## Computed minimum optical phonon frequency, transverse speed of sound and formation energy for crystals of three elements

What we had here were 12 crystals of three elements, and for each of them we calculated the minimum optical phonon frequency, transverse speed of sound and formation energy with PET-OMAD-S, using UPET.

| crystal | structure | min. optical phonon at Γ (cm⁻¹) | transverse speed of sound (km/s) | formation energy (eV/atom) |
|---|---|---|---|---|
| CaPd2P2 | I4/mmm | 78.2 | 2.838 | −0.924 |
| Na3AsSe4 | I-43m | 60.6 | 1.248 | −0.674 |
| TiNbC2 | P4/mmm | 248.6 | 4.944 | −0.817 |
| ZrNbW | Imma | 113.0 | 1.957 | −0.027 |
| KZnSb | P4/nmm | 40.7 | 1.776 | −0.353 |
| GePb4C3 | P-4m2 | 39.0 | 1.818 | 1.255 |
| CdBi2S4 | I-42d | 25.7 | 1.810 | −0.410 |
| NbAl2Ru3 | P4/mmm | 111.9 | 3.594 | −0.602 |
| In4SeS5 | C2 | 56.0 | 2.129 | −0.551 |
| AlGa4As5 | Imm2 | 58.6 | 2.727 | −0.333 |
| HfTa2Si6 | C222 | 102.6 | 3.620 | −0.583 |
| TaNbBi2 | Pc | 42.5 | 1.824 | 0.364 |

For transverse speed of sound, the range ran from 1.248 km/s for Na3AsSe4 up to 4.944 km/s for TiNbC2. On the whole, minimum optical phonon frequency and transverse speed of sound moved together here. Where the minimum optical phonon frequency was higher, the transverse speed of sound was mostly higher.

One exception was Na3AsSe4 against GePb4C3. Na3AsSe4 had the higher minimum optical phonon frequency (60.6 cm⁻¹ against 39.0 cm⁻¹), yet its transverse speed of sound was lower, 1.248 km/s against 1.818 km/s. ZrNbW had a minimum optical phonon frequency of 113.0 cm⁻¹ and NbAl2Ru3 one of 111.9 cm⁻¹, nearly equal, yet the transverse speed of sound of ZrNbW was 1.957 km/s and that of NbAl2Ru3 was 3.594 km/s.